## Crystals that contain titanium: density of states near the Fermi level, mean nearest-neighbour distance and density

These 12 crystals that contain titanium are listed with their density of states near the Fermi level, mean nearest-neighbour distance and density, which we calculated with PBEsol in VASP 6.6.1. No calculation is needed for the mean atomic mass, since the formula fixes it.

| crystal | structure | mean atomic mass (u) | DOS within 0.2 eV of the Fermi level (states/eV per atom) | mean nearest-neighbour distance (Å) | density (g/cm³) |
|---|---|---|---|---|---|
| Ti3AlO6 | R3 | 27 | 0.588 | 1.9371 | 4.50 |
| TiNbPb2O6 | I4mm | 65 | 0.257 | 2.1265 | 8.56 |
| ZrTiMo2N4 | Pmm2 | 48 | 0.517 | 2.1367 | 7.87 |
| Sr2TiBiO6 | P4/mmm | 53 | 0.096 | 2.1637 | 6.32 |
| Ti3C2F | P-4m2 | 31 | 0.886 | 2.1670 | 4.59 |
| TiNb2MoN4 | P-3m1 | 48 | 0.408 | 2.1755 | 7.86 |
| Hf2TiN3 | Immm | 74 | 0.368 | 2.1933 | 11.51 |
| Zr2HfTiN4 | C2/m | 58 | 0.362 | 2.1984 | 8.69 |
| Ti2TaCo6 | C222 | 70 | 1.156 | 2.4218 | 9.67 |
| TiFe3 | Cu3Au type | 54 | 1.376 | 2.5305 | 7.80 |
| Ti3Nb3Ga2 | Pmm2 | 70 | 1.321 | 2.5830 | 7.18 |
| Ti3MoGe2 | P-3m1 | 64 | 0.737 | 2.5979 | 7.09 |

A higher density usually comes with a higher mean atomic mass here, with some exceptions. Take ZrTiMo2N4 and Ti3MoGe2: the density is higher for ZrTiMo2N4 (7.87 g/cm³ against 7.09 g/cm³), but the mean atomic mass is lower (48 u against 64 u). Take the ratio that defines density, mean atomic mass over volume per atom. Ti3MoGe2 has the heavier atoms, but its volume per atom is 15.0 Å³, against 10.2 Å³ for ZrTiMo2N4. That is why Ti3MoGe2 comes out as the less dense crystal. Zr2HfTiN4 and Ti3Nb3Ga2 likewise go against the tendency. Although Zr2HfTiN4 has a higher density than Ti3Nb3Ga2 (8.69 g/cm³ and 7.18 g/cm³), the mean atomic mass of Zr2HfTiN4 is lower (58 u and 70 u). Why is Ti3Nb3Ga2 less dense than Zr2HfTiN4 when its atoms are heavier? Density is mean atomic mass over volume per atom. The volume per atom of Ti3Nb3Ga2 is 16.2 Å³, against 11.1 Å³ for Zr2HfTiN4, and that more than cancels the extra mass. The 4 crystals that contain nitrogen have a mean density of 8.98 g/cm³. For the others it is 6.96 g/cm³.